### Maximum gap near the Fermi level and maximum atomic spin moment of point defects in crystals that contain manganese

We calculated the maximum gap near the Fermi level and maximum atomic spin moment of 9 point defects in crystals that contain manganese with PBEsol, running the calculations in Quantum ESPRESSO 7.5. The table gathers the results.

```
crystal    crystal structure                                             defect  max. gap near the Fermi level (eV)  max. spin moment of an atom (μB)
BaMnO3              P6_3/mmc         Ba vacancy (site 2 of 2), cell of 39 atoms                                0.21                              2.28
ZrMnO3                   R-3                  Mn interstitial, cell of 41 atoms                                0.95                              3.91
BaSrMn2O6           P6_3/mmc                       Mn vacancy, cell of 39 atoms                                0.39                              2.12
MnNi3F8                 P2/m  Mn-on-Ni antisite (site 1 of 2), cell of 24 atoms                                0.66                              3.96
MnP2O6                 P-31m                        O vacancy, cell of 26 atoms                                1.67                              4.12
MgMn3Te4               P-4m2                Mn-on-Mg antisite, cell of 32 atoms                                1.13                              4.13
Ca3MnO4                 C2/m  16.7% Sc, +0.5% biaxial strain in the (010) plane                                0.53                              3.99
MnCr2O4               spinel                       Cr vacancy, cell of 27 atoms                                0.29                              3.64
NaMnO2                   P-1                       Mn vacancy, cell of 23 atoms                                0.46                              2.93
```

Start by finding the ends of the range. The O vacancy in MnP2O6 has the largest maximum gap near the Fermi level in the table, 1.67 eV, and the Ba vacancy in BaMnO3 has the smallest maximum gap near the Fermi level, 0.21 eV. Sort the rows by maximum gap near the Fermi level and the maximum atomic spin moment mostly climbs along with it, so a larger maximum gap near the Fermi level usually means a larger maximum atomic spin moment. Not every pair follows this rule. The Mn interstitial in ZrMnO3 has a larger maximum gap near the Fermi level than Ca3MnO4 with 16.7% Sc (0.95 eV against 0.53 eV), yet its maximum atomic spin moment is smaller: 3.91 μB against 3.99 μB.